Below you will find density of states near the Fermi level and work function of 14 films that contain cobalt. The numbers come from WC calculations run in SIESTA. We did not relax the structures in this step. That had already been done with PBEsol.

| crystal | crystal structure | film | DOS within 0.2 eV of the Fermi level (states/eV per atom) | work function (eV) |
|---|---|---|---|---|
| CoSi2(111) | fluorite | 9.2 Å | 0.69 | 5.1 |
| CoNiSi4(11-20) | R-3m | 7.5 Å | 0.39 | 4.9 |
| TaCo3(111) | Cu3Au type | 8.3 Å | 1.58 | 4.7 |
| Fe5Co4Ni(110) | P4/mmm | 7.9 Å | 0.69 | 4.7 |
| AlFeCo2(110) | Heusler | 6.0 Å | 0.81 | 4.6 |
| Co2NiSi6(100) | Immm | 3.8 Å | 0.53 | 4.6 |
| LaCo2As2(101) | I4/mmm | 3.7 Å | 0.94 | 4.5 |
| CoNi4(001) | C2/m | 5.2 Å | 1.53 | 4.4 |
| CoAg(11-20) | WC type | 9.3 Å | 1.18 | 4.1 |
| SrCo2P2(101) | I4/mmm | 7.1 Å | 0.53 | 3.9 |
| CoCuSi2(010) | Pmc2_1 | 17.0 Å | 0.42 | 3.9 |
| Mn2Fe2Co(100) | C2/m | 11.5 Å | 1.18 | 3.7 |
| CaCoNiAs2(100) | I-4m2 | 6.0 Å | 0.68 | 3.7 |
| Li2Mg4CoAu(11-20) | R-3m | 4.5 Å | 0.53 | 3.2 |

The work function is largest for CoSi2(111), at 5.1 eV, and smallest for Li2Mg4CoAu(11-20), at 3.2 eV. There is no obvious pattern connecting density of states near the Fermi level with work function in the table.

For Fe5Co4Ni(110) and CaCoNiAs2(100) the density of states near the Fermi level is almost equal (0.69 states/eV per atom vs. 0.68 states/eV per atom), whereas the work function is clearly different (4.7 eV vs. 3.7 eV). Averaged over the 4 crystals that contain silicon, the work function is 4.6 eV. The others average 4.2 eV.